Calculated density of states near the Fermi level, change in volume per atom and distance to the site's neighbours for point defects in crystals that contain molybdenum

For 9 point defects in crystals that contain molybdenum I give here the density of states near the Fermi level, change in volume per atom and distance to the site's neighbours. The values come from my own calculations with PBEsol, run in the unnamed code.

| crystal | crystal structure | defect | DOS within 0.4 eV of the Fermi level (states/eV per atom) | change in volume (%) | mean distance to neighbours (Å) |
|---|---|---|---|---|---|
| Ta3WMo2 | Amm2 | 12.5% Ag | 0.74 | 0.39 | 2.9610 |
| TiAl4Mo | C2/m | W-doped, cell of 24 atoms | 0.48 | -0.03 | 2.8016 |
| Ir3Mo | P6_3/mmc | Ag-doped, cell of 24 atoms | 0.66 | 0.66 | 2.7534 |
| WMo5 | P2/m | 25% Ta | 0.56 | 0.34 | 2.7356 |
| RhMo | R-3m | Pt-doped, −1% biaxial strain in the (0001) plane, cell of 32 atoms | 0.94 | 0.18 | 2.7323 |
| Mo | bcc | 6.25% W | 0.64 | -0.06 | 2.7128 |
| AlMoB | Cmcm | 10% W | 0.22 | -0.01 | 2.3424 |
| W4MoN5 | Amm2 | 25% Zr | 0.40 | 3.19 | 2.2665 |
| ZrMoN2 | P-6m2 | 12.5% W | 0.41 | 0.01 | 2.1015 |

No crystal here exceeds the change in volume per atom of W4MoN5 with 25% Zr, which is 3.19 %, and none falls below that of Mo with 6.25% W, which is -0.06 %. I find no clear connection between change in volume per atom and density of states near the Fermi level among these crystals. Averaged over the 3 crystals that contain tungsten, the change in volume per atom comes to 1.31 %, against 0.12 % for the rest.